This entry lists 10 films with (100) faces that contain fluorine together with their ionisation energy, band gap and electron affinity, which I obtained from PBE calculations in GPAW.

| crystal | crystal structure | film | ionisation energy (eV) | band gap (eV) | electron affinity (eV) |
|---|---|---|---|---|---|
| MgF2(100) | – | 9 Å, F at the surface | 9.497 | 6.41 | 3.084 |
| CaCdF4(100) | Pmmn | 3.9 Å | 7.443 | 4.11 | 3.329 |
| YTeF(100) | P4/nmm | 12.2 Å | 4.591 | 0.94 | 3.650 |
| Mg3Br4F2(100) | I4/mmm | 11.8 Å | 7.245 | 3.43 | 3.819 |
| Mg2ClF3(100) | – | 9 Å, Cl at the surface | 7.250 | 3.37 | 3.878 |
| Mg2Zn2HF7(100) | – | 13 Å, H at the surface | 6.197 | 2.27 | 3.925 |
| Al4N3F3(100) | C2 | 4.1 Å | 4.409 | 0.40 | 4.007 |
| MgZnF4(100) | Cmmm | 6.7 Å | 9.153 | 4.38 | 4.778 |
| Cd3Br4F2(100) | I4/mmm | 8.1 Å | 7.224 | 2.32 | 4.901 |
| Mg2Zn2ClF7(100) | – | 13 Å, Cl at the surface | 6.913 | 1.47 | 5.442 |

Of all entries, MgF2(100) comes out with the largest band gap (6.41 eV), while Al4N3F3(100) has the smallest (0.40 eV). I see the ionisation energy and the band gap rising together in most cases: a crystal with a higher ionisation energy usually has a larger band gap. Mg2ClF3(100) does not fit this: its ionisation energy is higher than that of Mg3Br4F2(100) (7.250 eV against 7.245 eV), yet its band gap is smaller (3.37 eV against 3.43 eV). Averaged over the 6 crystals that contain magnesium, the band gap is 3.56 eV. For the rest it is 1.94 eV.